Computed surface energy and density of states near the Fermi level for a set of films that contain molybdenum

This table collects the calculated surface energy and density of states near the Fermi level of 7 films that contain molybdenum. The unnamed code serves for all calculations, which use r2SCAN.

```
crystal        crystal structure    film  surface energy (J/m²)  DOS within 0.2 eV of the Fermi level (states/eV per atom)
Mo2O3(11-20)                R-3c   9.3 Å                  2.170                                                        0.3
MoSiC2(11-20)             P6_3mc   6.1 Å                  1.931                                                        0.3
WMoN2(11-20)                P3m1   7.3 Å                  1.365                                                        0.4
TiMoC2(11-20)              P-6m2   7.1 Å                  2.303                                                        0.5
W3MoSi8(010)                Cmmm   3.9 Å                  2.561                                                        1.0
WMo5(100)                   P2/m   5.4 Å                  3.354                                                        1.1
TiCoMo(010)                 Ima2  11.7 Å                  2.808                                                        1.1
```

The density of states near the Fermi level and the surface energy follow a common trend: where the density of states near the Fermi level is higher, the surface energy is usually higher too. The trend does not hold for WMoN2(11-20) and Mo2O3(11-20). Although the density of states near the Fermi level of WMoN2(11-20) is higher (0.4 states/eV per atom against 0.3 states/eV per atom), its surface energy is lower (1.365 J/m² against 2.170 J/m²).